Table of mean nearest-neighbour distance and effective electron mass for crystals of three elements

Here are mean nearest-neighbour distance and effective electron mass for 9 crystals of three elements. The calculations used rSCAN and were carried out in VASP 6.6.1.

| crystal | mean nearest-neighbour distance (Å) | electron mass (mₑ) |
|---|---|---|
| CaSnO3 (R-3) | 2.103 | 0.4 |
| Al3Sb2As (I-4m2) | 2.584 | 0.2 |
| LaAlO3 (cubic perovskite) | 2.045 | 0.6 |
| YHO2 (Pnma) | 1.483 | 0.5 |
| SrHfO3 (I4/mcm) | 2.175 | 0.6 |
| Al3InP4 (R3m) | 2.381 | 0.3 |
| YAlO3 (cubic perovskite) | 1.989 | 0.5 |
| Sc2TeO2 (I4/mmm) | 2.335 | 1.5 |
| AlInO3 (R3m) | 1.969 | 0.3 |

Sorting by mean nearest-neighbour distance gives no clear order in effective electron mass. The mean effective electron mass is 0.4 mₑ for the 5 crystals that contain aluminium. For the remaining crystals it is 0.8 mₑ.